### Crystals that contain indium: calculated Fermi velocity and density of states near the Fermi level

For 11 crystals that contain indium, the Fermi velocity and density of states near the Fermi level were calculated with r2SCAN in GPAW. The results are given in the following table. All crystal structures had been relaxed with PBEsol before the present calculations were made. The mean atomic mass is not a calculated result. It follows directly from the chemical formula.

```
crystal     structure  mean atomic mass (u)  mean Fermi velocity (×10⁵ m/s)  DOS within 0.2 eV of the Fermi level (states/eV per atom)
BaIn        CsCl type                   126                           5.780                                                       0.73
MgInNi2       Heusler                    64                           5.900                                                       0.58
LaIn        CsCl type                   127                           4.026                                                       0.45
InBSbAs          Pmm2                    81                           6.695                                                       0.44
InPb             C2/m                   161                          11.265                                                       0.44
InAuPd   half-Heusler                   139                          10.138                                                       0.41
GaInTe2          R-3m                   110                           9.325                                                       0.41
Mg3In      Cu3Au type                    47                          10.545                                                       0.37
Li2MgIn       Heusler                    38                          10.599                                                       0.28
InAg3      Cu3Au type                   110                          13.198                                                       0.27
LiIn2Pt       Heusler                   108                          12.194                                                       0.22
```

Of the crystals in the table, InAg3 has the highest Fermi velocity, at 13.198 ×10⁵ m/s, and LaIn has the lowest, at 4.026 ×10⁵ m/s. As a rule, though not without exceptions, the crystals with the higher Fermi velocity are those with the lower density of states near the Fermi level. One exception is InPb, compared with InAuPd. Although the Fermi velocity of InPb is higher (11.265 ×10⁵ m/s against 10.138 ×10⁵ m/s), its density of states near the Fermi level (0.44 states/eV per atom) is higher than that of InAuPd (0.41 states/eV per atom).